### Table of outward shift of the neighbours and maximum shift of a host atom for point defects in crystals that contain nitrogen

For 14 point defects in crystals that contain nitrogen, the outward shift of the neighbours and maximum shift of a host atom were calculated with PET-MAD-S 1.6, using UPET, and the results are collected in the following table.

| crystal | crystal structure | defect | mean outward shift of neighbours (Å) | max. shift of a host atom (Å) |
|---|---|---|---|---|
| AlGaPN | R3m | N-on-P antisite, cell of 52 atoms | -0.24 | 0.3 |
| AlGa3In4N8 | P3m1 | Al-on-Ga antisite (site 3 of 3), cell of 48 atoms | -0.05 | 0.1 |
| ZrHf5Al2N2 | Cm | Zr-on-Hf antisite (site 3 of 5), cell of 30 atoms | 0.02 | 0.0 |
| Nb3MoCN2 | I4mm | Nb vacancy (5-fold site), cell of 34 atoms | 0.00 | 0.2 |
| WMoN2 | P-6m2 | Mo vacancy, cell of 31 atoms | 0.04 | 0.1 |
| HfMoN2 | P-6m2 | Mo vacancy, cell of 31 atoms | 0.12 | 0.2 |
| Zr3TiN4 | P4/mmm | Zr vacancy (site 1 of 2), +0.75% biaxial strain in the (001) plane, cell of 31 atoms | 0.09 | 0.1 |
| MoN | P6_3/mmc | Mo vacancy (site 1 of 2), −0.8% biaxial strain in the (0001) plane, cell of 31 atoms | 0.04 | 0.2 |
| YScInN3 | P3m1 | Sc-on-Y antisite, cell of 24 atoms | -0.06 | 0.1 |
| Ge2SiN4 | Cc | Si-on-Ge antisite (site 2 of 2), cell of 28 atoms | -0.09 | 0.1 |
| Ti2N | P4_2/mnm | N vacancy, cell of 23 atoms | 0.02 | 0.0 |
| HfTiN2 | P-6m2 | Ti-on-Hf antisite, cell of 36 atoms | -0.02 | 0.0 |
| ScInN2 | I4_1/amd | In-on-Sc antisite, cell of 32 atoms | 0.03 | 0.0 |
| Sc3InN4 | I4/mmm | In-on-Sc antisite (site 1 of 2), cell of 40 atoms | 0.04 | 0.0 |

The maximum shift of a host atom does not follow the outward shift of the neighbours in any evident way here. The outward shift of the neighbours ranges from -0.24 Å for the N-on-P antisite in AlGaPN to 0.12 Å for the Mo vacancy in HfMoN2.